We calculated the longitudinal speed of sound, shear modulus and density of 10 crystals that contain germanium with PBEsol, using the unnamed code, and list them in the table.

| crystal | structure | longitudinal speed of sound (km/s) | shear modulus (GPa) | density (g/cm³) |
|---|---|---|---|---|
| MnCd2Re5Ge4 | Cmmm | 4.91 | 86.30 | 11.91 |
| Th2SiGeTe2 | P4/mmm | 4.17 | 50.29 | 8.75 |
| MnInGe | P4/nmm | 4.47 | 50.27 | 7.96 |
| NiGe2 | fluorite | 4.79 | 35.02 | 7.44 |
| ZnGeN2 | R3m | 6.70 | 79.39 | 5.99 |
| BeCu2GeTe4 | I-4 | 4.04 | 28.95 | 5.97 |
| SiGe6Sn4C | Cm | 4.51 | 36.22 | 5.53 |
| Zn2Ge2Sb3P | C2 | 4.32 | 32.50 | 5.43 |
| Al4GeSb2Se | I-42m | 4.90 | 29.50 | 3.96 |
| TiSiGeSnO8 | P1 | 3.07 | 12.62 | 2.92 |

At 11.91 g/cm³, the density of MnCd2Re5Ge4 is the highest in the table. At the other end stands TiSiGeSnO8, whose density of 2.92 g/cm³ is the lowest. On the whole, the density is higher where the shear modulus is higher, although the rule is not strict. Not every pair fits, however. Compared with MnInGe, ZnGeN2 has the higher shear modulus, 79.39 GPa against 50.27 GPa, and still its density of 5.99 g/cm³ is lower than the 7.96 g/cm³ of MnInGe. The same departure appears when Zn2Ge2Sb3P is set against BeCu2GeTe4, since Zn2Ge2Sb3P has the higher shear modulus of the two (32.50 GPa versus 28.95 GPa) while its density is lower, at 5.43 g/cm³ as opposed to 5.97 g/cm³.